## Calculated density, elastic constant C13 and bulk modulus of crystals of four elements

The values of density, elastic constant C13 and bulk modulus in this table are calculated, not measured. They come from PET-MAD-S 1.6 runs in UPET 0.3.1 for 15 crystals of four elements. The mean atomic mass is not a calculated result. It follows from the formula.

| crystal | density (g/cm³) | mean atomic mass (u) | C13 (GPa) | bulk modulus (GPa) |
|---|---|---|---|---|
| TaMo2CN2 (P3m1) | 10.9 | 69 | 134.00 | 267.70 |
| TiNb3WC5 (R3m) | 8.7 | 57 | 190.12 | 264.14 |
| TaNb2AlW4 (P4/mmm) | 14.2 | 141 | 159.61 | 207.86 |
| Ru2Mo2As3C (P3m1) | 9.4 | 79 | 188.52 | 166.58 |
| Ba2HfPbO6 (P4/mmm) | 8.3 | 76 | 69.58 | 139.48 |
| Zr4CdGeC2 (P-6m2) | 6.8 | 72 | 66.28 | 117.98 |
| Si2Ge2SnC (P3m1) | 4.7 | 55 | 37.78 | 86.47 |
| Si4SnPbC4 (P3m1) | 5.4 | 49 | 14.83 | 82.73 |
| AlSbPN (R3m) | 4.3 | 48 | 40.91 | 78.73 |
| ZnCu2GeS4 (I-42m) | 4.4 | 49 | 62.50 | 76.15 |
| Y3SiGeF (P-4m2) | 4.5 | 64 | 59.72 | 69.26 |
| Pt4Te3SeS4 (R3m) | 7.8 | 114 | 28.76 | 47.07 |
| MgPbTeSe (R3m) | 6.6 | 110 | 31.22 | 46.38 |
| Rb2CuBiCl6 (P4/mmm) | 3.7 | 66 | 19.92 | 30.59 |
| Cs2AuSbBr6 (P4/mmm) | 4.9 | 106 | 12.79 | 21.96 |

Where the bulk modulus is higher, the elastic constant C13 is mostly higher too. Si2Ge2SnC has a higher bulk modulus than ZnCu2GeS4, at 86.47 GPa against 76.15 GPa. Yet its elastic constant C13 is lower, at 37.78 GPa against 62.50 GPa. The highest elastic constant C13 here is 190.12 GPa, for TiNb3WC5. The lowest is 12.79 GPa, for Cs2AuSbBr6.